Calculations with RPBE, run in Quantum ESPRESSO, supplied the densities of states near the Fermi level of the 8 crystals that contain antimony collected in the table below. Before these calculations, the crystal structures had been relaxed with a different method, PBEsol. The mean atomic mass listed in the table is not a result of the calculations. It follows directly from the chemical formula.

| crystal | mean atomic mass (u) | DOS within 0.2 eV of the Fermi level (states/eV per atom) |
|---|---|---|
| Al2B2SbN3 (Amm2) | 30 | 0.2 |
| Ga3SbN4 (P-43m) | 48 | 0.3 |
| AlRuSb2O6 (C2/m) | 47 | 0.3 |
| NaZnSb (P4/nmm) | 70 | 0.1 |
| AlGaSbP (R3m) | 62 | 0.0 |
| ScGe2SbTe2 (P4mm) | 95 | 0.5 |
| B3SbP4 (P-4m2) | 35 | 0.2 |
| Ga3Sb2As (P3m1) | 88 | 0.0 |

The 3 crystals in the table that contain gallium have a mean density of states near the Fermi level of 0.1 states/eV per atom, compared with 0.3 states/eV per atom for the rest. No consistent relation between the density of states near the Fermi level and the mean atomic mass emerges from these values.